For this part of the report we calculated the surface energy and ionisation energy of 13 films with (001) faces using PBEsol in VASP 6.6.1, and the results are collected in the table.

\begin{tabular}{lrrrr}
\hline
crystal & crystal structure & film & surface energy (J/m²) & ionisation energy (eV) \\
\hline
Cs2O(001) & Pnnm & 8.4 Å & 0.234 & 1.45 \\
SrO(001) & rock salt & 12.8 Å & 0.575 & 3.64 \\
SnSe(001) & rock salt & 8.9 Å & 0.292 & 4.07 \\
Mg2ZnO3(001) & Immm & 13.5 Å & 2.199 & 4.36 \\
BaO2(001) & I4/mmm & 6.9 Å & 0.285 & 4.38 \\
Pb3SeS2(001) & Immm & 12.7 Å & 0.419 & 4.52 \\
HfO2(001) & P4\_2/mnm & 4.8 Å & 2.446 & 4.74 \\
RhSbS(001) & P2\_13 & 12.0 Å & 1.163 & 4.87 \\
La2SO6(001) & C2/c & 11.9 Å & 0.787 & 4.91 \\
NaBr(001) & rock salt & 11.9 Å & 0.144 & 6.39 \\
HfTiO4(001) & C2/m & 7.2 Å & 0.877 & 7.19 \\
LiF(001) & rock salt & 4.0 Å & 0.346 & 7.69 \\
MgWO4(001) & P2/c & 4.9 Å & 0.979 & 7.78 \\
\hline
\end{tabular}

The highest surface energy we found belongs to HfO2(001), at 2.446 J/m². The lowest belongs to NaBr(001), at 0.144 J/m². We looked for a link between the ionisation energy and the surface energy, but in this table there is no clear one. If we only looked at the ionisation energy, Mg2ZnO3(001) and BaO2(001) would seem alike (4.36 eV and 4.38 eV), but the surface energy separates them clearly (2.199 J/m² against 0.285 J/m²).